### Computed transverse speed of sound and lattice parameter a of selected crystals with the spinel structure

The table below lists the transverse speed of sound and lattice parameter a of 6 crystals with the spinel structure, as calculated with rigid-ion Morse in LAMMPS.

| crystal | transverse speed of sound (km/s) | a (Å) |
|---|---|---|
| ZnAl2O4 | 4.33 | 8.05 |
| Mn2SiO4 | 4.22 | 8.39 |
| Mg2SnO4 | 3.22 | 8.66 |
| Mg2SiO4 | 5.35 | 8.15 |
| MgAl2O4 | 4.72 | 8.07 |
| Sc2ZnO4 | 4.15 | 8.72 |

Crystals with a larger lattice parameter a tend, on the whole, to have a lower transverse speed of sound. An exception is Mg2SiO4 compared with ZnAl2O4: its lattice parameter a is larger, 8.15 Å against 8.05 Å, yet its transverse speed of sound, 5.35 km/s, is higher than the 4.33 km/s of ZnAl2O4.